This table holds calculated formation energy and volume per atom for 11 crystals of space group P-4m2. The method is PBEsol, and the program is VASP.

| crystal | formation energy (eV/atom) | volume per atom (Å³) |
|---|---|---|
| Fe3Co2Ni7 | -0.0659 | 10.58 |
| Mn3Co3Si2 | -0.3035 | 10.80 |
| Zr2HfGeO8 | -2.9855 | 10.80 |
| HfSi3C4 | -0.0976 | 11.60 |
| Co2BrN | 0.1270 | 13.62 |
| Ta2GeC | 0.3449 | 18.46 |
| Si6GeSn4C | 0.3692 | 22.52 |
| AlGa2In3As6 | -0.2554 | 25.37 |
| CuBiTe2 | 0.0121 | 33.02 |
| AlIn5Sb6 | -0.0671 | 33.78 |
| Ca4Te3Se | -1.4677 | 35.51 |

The volume per atom is largest for Ca4Te3Se, at 35.51 Å³, and smallest for Fe3Co2Ni7, at 10.58 Å³. In this table, volume per atom and formation energy show no clear relation. Averaged over the 3 crystals that contain cobalt, the volume per atom is 11.67 Å³. Over the remaining crystals it is 23.88 Å³. Such calculations say nothing about whether every one of these crystals can be made, and some have been described only on paper.